## Volume per atom and lattice parameter c of crystals of space group R-3c that contain oxygen

For 14 crystals of space group R-3c that contain oxygen, volume per atom and lattice parameter c were computed at the HSE06 level with VASP, as listed below.

```
crystal  volume per atom (Å³)   c (Å)
SrTiO3                   11.8  13.497
CdSiO3                    9.2  12.417
SrZrO3                   13.9  14.179
SrSnO3                   13.3  13.909
ScAlO3                    9.4  12.457
LaAlO3                   10.8  13.068
LaGaO3                   11.8  13.325
AlBiO3                   10.7  12.914
Ga2O3                     9.7  13.460
LaScO3                   13.3  13.865
In2O3                    12.7  14.587
SrHfO3                   13.6  14.077
Al2O3                     8.5  12.981
TaAgO3                   12.2  13.760
```

As a rule, the entries with larger lattice parameters c also show larger volumes per atom. Compare Ga2O3 with LaAlO3: lattice parameter c 13.460 Å and 13.068 Å, volume per atom 9.7 Å³ and 10.8 Å³. Here the larger lattice parameter c comes with the smaller volume per atom. A pair close in lattice parameter c is AlBiO3 and Al2O3 (12.914 Å, 12.981 Å). Their volumes per atom are 10.7 Å³ and 8.5 Å³. For the remaining entries the mean volume per atom is 10.8 Å³, against 13.2 Å³ for the 4 that contain strontium. Al2O3 8.5 Å³, Ga2O3 9.7 Å³, In2O3 12.7 Å³. The volume per atom increases at every step down the group.